**Calculated mean nearest-neighbour distance and band gap of single layers**

This entry covers 9 single layers. Their mean nearest-neighbour distance and band gap were calculated with PBEsol, using VASP.

```
crystal        mean nearest-neighbour distance (Å)  band gap (eV)
ReW2Se3S3                                    2.432          0.000
Ge3Se4S2                                     2.474          0.000
Pt4Te3SeS4                                   2.484          1.001
HfPt3Te3Se2S3                                2.487          0.000
TiPtSe4                                      2.520          0.000
RhIr3As4I4                                   2.531          0.000
ZrHfSnSe2S4                                  2.541          0.684
HfSn2Te3Se3                                  2.760          0.000
HfSn2Te5S                                    2.771          0.000
```

No clear link between mean nearest-neighbour distance and band gap appears here.